The lattice parameter a and band gap shown below for 13 crystals with the zinc-blende structure were calculated with MS2, with every run done in VASP.

| crystal | a (Å) | band gap (eV) |
|---|---|---|
| BeS | 4.844 | 3.63 |
| ScN | 4.894 | 2.61 |
| ScAs | 6.113 | 1.80 |
| BP | 4.521 | 1.69 |
| GaAs | 5.645 | 0.97 |
| SiSn | 6.000 | 0.91 |
| TiC | 4.719 | 0.58 |
| HfC | 5.002 | 0.38 |
| TiGe | 5.816 | 0.24 |
| HfN | 4.867 | 0.00 |
| GeSn | 6.118 | 0.00 |
| VN | 4.422 | 0.00 |
| BiSb | 7.014 | 0.00 |

No clear relation between band gap and lattice parameter a shows up in this table. The largest lattice parameter a in the table, 7.014 Å, is found for BiSb. At the other end, VN has the smallest lattice parameter a, 4.422 Å. Averaged over the 3 crystals that contain nitrogen, the lattice parameter a is 4.728 Å. For the remaining crystals the mean is 5.579 Å.